## Niobium interstitials: defect formation energy and maximum shift of a host atom

Calculations with PBE+D3(BJ) in VASP 6.6.1 give the defect formation energy and maximum shift of a host atom for the 8 niobium interstitials in the table below.

| crystal | crystal structure | defect | defect formation energy (eV) | max. shift of a host atom (Å) |
|---|---|---|---|---|
| NbW2MoSe8 | Pmm2 | Nb interstitial, cell of 25 atoms | 2.864 | 0.22 |
| NbSe2 | P6_3/mmc | Nb interstitial, cell of 37 atoms | -0.596 | 0.18 |
| NbS2Cl2 | C2/m | Nb interstitial, cell of 31 atoms | 0.264 | 0.49 |
| NbSnSeS3 | P3m1 | Nb interstitial, cell of 25 atoms | -0.308 | 0.23 |
| NbMoSe4 | P-6m2 | Nb interstitial, cell of 25 atoms | 0.793 | 0.22 |
| TaNbPdS6 | Cm | Nb interstitial, cell of 28 atoms | -0.858 | 0.13 |
| TaNbTe2S2 | P-6m2 | Nb interstitial, cell of 25 atoms | -0.723 | 0.19 |
| Nb2W2SeS7 | P3m1 | Nb interstitial, cell of 37 atoms | 1.485 | 1.43 |

In most of the table, the defect formation energy grows with the maximum shift of a host atom, so that a larger maximum shift of a host atom tends to come with a higher defect formation energy. The Nb interstitial in NbS2Cl2 and the Nb interstitial in NbW2MoSe8 go against the tendency. Although the maximum shift of a host atom of the Nb interstitial in NbS2Cl2 is larger (0.49 Å versus 0.22 Å), its defect formation energy is lower than that of the Nb interstitial in NbW2MoSe8 (0.264 eV versus 2.864 eV). The maximum shift of a host atom ranges from 0.13 Å for the Nb interstitial in TaNbPdS6 up to 1.43 Å for the Nb interstitial in Nb2W2SeS7. We consider neutral defects only, with energies for atoms exchanged with the pure elements.